Calculated lattice parameter a, Debye temperature and bulk modulus of crystals of space group Pnma that contain oxygen

For 6 crystals of space group Pnma that contain oxygen we calculated the lattice parameter a, Debye temperature and bulk modulus with rigid-ion Morse, using LAMMPS 22 Jul 2025, and collected the results in the table below.

\begin{tabular}{lrrr}
\hline
crystal & a (Å) & elastic Debye temperature (K) & bulk modulus (GPa) \\
\hline
SrCaO2 & 6.1487 & 371.47 & 81 \\
SrZrO3 & 5.8492 & 557.69 & 157 \\
Al2SnO5 & 7.6465 & 567.52 & 143 \\
Al2GeO5 & 7.5515 & 662.51 & 163 \\
ZnSiO3 & 5.0020 & 750.33 & 243 \\
MgGeO3 & 5.1743 & 777.35 & 219 \\
\hline
\end{tabular}

Of the crystals listed, ZnSiO3 has the highest bulk modulus (243 GPa) and SrCaO2 the lowest (81 GPa). Across the table, a higher bulk modulus tends to go with a higher Debye temperature. SrZrO3 and Al2SnO5 are an example where the tendency fails: the bulk modulus of SrZrO3 is higher (157 GPa against 143 GPa), and still its Debye temperature, 557.69 K, is lower than the 567.52 K found for Al2SnO5.